## Table of net spin moment per atom and density for crystals of space group Cmmm

Net spin moment per atom and density were calculated for 10 crystals of space group Cmmm with PBEsol in Quantum ESPRESSO and are collected below. Note on mean atomic mass: derived from the formula only.

| crystal | mean atomic mass (u) | net moment per atom (μB) | density (g/cm³) |
|---|---|---|---|
| Fe2PdPt | 103 | 1.6 | 12.89 |
| CrNiF4 | 31 | 0.8 | 4.51 |
| MnZnCl2F2 | 38 | 0.8 | 4.00 |
| NaCoF4 | 26 | 0.7 | 3.41 |
| Nb2Cr3WN6 | 51 | 0.6 | 8.83 |
| Li2CoCl4 | 31 | 0.4 | 2.83 |
| LaNi4Pd | 80 | 0.2 | 9.14 |
| VGeO4 | 31 | 0.2 | 5.43 |
| LaNiPd4 | 104 | 0.1 | 10.07 |
| TiTaO4 | 49 | 0.1 | 7.31 |

Fe2PdPt and LaNiPd4 match closely in mean atomic mass (103 u vs 104 u) while differing in net spin moment per atom (1.6 μB vs 0.1 μB). Mean atomic mass and net spin moment per atom show no consistent trend here.